The values in the table are computed ones: the densities of states near the Fermi level of 8 crystals that contain palladium, from BLYP runs in VASP. The crystal structures were relaxed beforehand with PBEsol, a different method from the one used for these values. The mean atomic mass is not a calculated property here. It is taken straight from the composition given by the formula.

| crystal | structure | mean atomic mass (u) | DOS within 0.2 eV of the Fermi level (states/eV per atom) |
|---|---|---|---|
| FeCoCuPd | Pmmm | 71 | 0.83 |
| PdF2 | rutile | 48 | 0.81 |
| MnFeNi5Pd | Pmm2 | 64 | 0.75 |
| SrPdAs | P6_3/mmc | 90 | 0.70 |
| MnFeNi3Pd3 | Pmmm | 76 | 0.68 |
| CoPdSn2 | P-3m1 | 101 | 0.55 |
| Ni2PdPtGe4 | Pm | 89 | 0.32 |
| NiPdGe2 | P2_1/m | 78 | 0.32 |

If we split the table into the 3 crystals that contain iron and the rest, the mean density of states near the Fermi level comes out at 0.75 states/eV per atom and 0.54 states/eV per atom respectively. There is a tendency in the table: a higher density of states near the Fermi level mostly comes with a lower mean atomic mass. Compare SrPdAs with NiPdGe2. Although SrPdAs has a higher density of states near the Fermi level (0.70 states/eV per atom versus 0.32 states/eV per atom), its mean atomic mass is higher (90 u versus 78 u).

A word of caution: whether each of these crystals can be made is not something these calculations show. Some exist only on paper.